Gathered in the table are 9 films that contain aluminium, together with their surface energy and mean nearest-neighbour distance as calculated with SevenNet using SevenNet-0.

| crystal | crystal structure | film | surface energy (J/m²) | mean nearest-neighbour distance (Å) |
|---|---|---|---|---|
| InAlN2(010) | Pmn2_1 | 5.9 Å | 2.7 | 1.98 |
| ZrAlNi(10-10) | P-62m | 11.9 Å | 1.7 | 2.56 |
| Al2CoCu(010) | Pmc2_1 | 10.2 Å | 1.6 | 2.42 |
| NbAl3(100) | I4/mmm | 7.6 Å | 1.5 | 2.72 |
| AlBN2(11-20) | P3m1 | 8.6 Å | 0.9 | 1.59 |
| AlAs(110) | zinc blende | 12.2 Å | 0.6 | 2.45 |
| Al5As2N3(100) | I-4m2 | 3.5 Å | 0.5 | 2.01 |
| KAlF4(100) | I-4m2 | 18.3 Å | 0.2 | 1.88 |
| AlAuTe2(11-20) | R3m | 6.7 Å | 0.1 | 2.63 |

Of the crystals in the table, NbAl3(100) has the largest mean nearest-neighbour distance, at 2.72 Å, while AlBN2(11-20) has the smallest, at 1.59 Å. Knowing the surface energy of a crystal in this set says little about its mean nearest-neighbour distance, since the two vary without any evident pattern.